### Computed density of states near the Fermi level and formation energy across crystals of two elements

Listed below are the density of states near the Fermi level and formation energy of 8 crystals of two elements. The numbers come from calculations with r2SCAN as the method and GPAW as the code. No calculation enters the mean atomic mass, which follows from the composition given by each formula.

```
crystal   structure  DOS within 0.2 eV of the Fermi level (states/eV per atom)  formation energy (eV/atom)  mean atomic mass (u)
LaIn2          Imma                                                       0.71                     -0.6814                   123
CaBi2          Cmcm                                                       0.32                     -0.6116                   153
YIn3     Cu3Au type                                                       0.45                     -0.5537                   108
Ta3Al5         Pmmm                                                       0.45                     -0.2723                    85
PtGe          P-3m1                                                       0.36                     -0.1787                   134
TiMo7          Cmmm                                                       0.68                     -0.0305                    90
WSb2           Pnnm                                                       0.74                      0.3901                   142
YC6           Pm-3m                                                       0.28                      2.0758                    23
```

The highest density of states near the Fermi level in this set belongs to WSb2 (0.74 states/eV per atom) and the lowest to YC6 (0.28 states/eV per atom). Sorting by mean atomic mass does not put the density of states near the Fermi level values into any recognisable order.